**The formation energy, effective electron mass and effective hole mass of crystals that contain aluminium from calculation**

We calculated the formation energy, effective electron mass and effective hole mass of 8 crystals that contain aluminium with PBEsol in Quantum ESPRESSO 7.5. The table collects the results. Mean atomic masses are obtained from the formulas alone and are not results of the calculations.

| crystal | formation energy (eV/atom) | electron mass (mₑ) | mean atomic mass (u) | hole mass (mₑ) |
|---|---|---|---|---|
| Al2Ga2Sb3P (P-4m2) | -0.14 | 0.17 | 73.71 | 0.1 |
| Al4In3As4P3 (R3m) | -0.33 | 0.08 | 60.36 | 0.2 |
| Al6SbAs5 (P31m) | -0.37 | 0.14 | 54.86 | 0.3 |
| InAlN2 (Cm) | -0.70 | 0.16 | 42.45 | 0.5 |
| AlGaB4N6 (Pm) | -0.91 | 0.43 | 18.67 | 0.8 |
| Al2GaBN4 (Pm) | -1.03 | 0.34 | 23.82 | 0.7 |
| YSc4Al3N8 (Pm) | -1.65 | 0.28 | 28.86 | 0.4 |
| ScAl2BiO6 (P-3m1) | -2.64 | 0.43 | 40.39 | 1.3 |

The formation energy is highest for Al2Ga2Sb3P (-0.14 eV/atom) and lowest for ScAl2BiO6 (-2.64 eV/atom). A larger effective hole mass mostly goes with a lower formation energy. Compared with YSc4Al3N8, AlGaB4N6 has the larger effective hole mass (0.8 mₑ against 0.4 mₑ), yet its formation energy is higher, at -0.91 eV/atom against -1.65 eV/atom.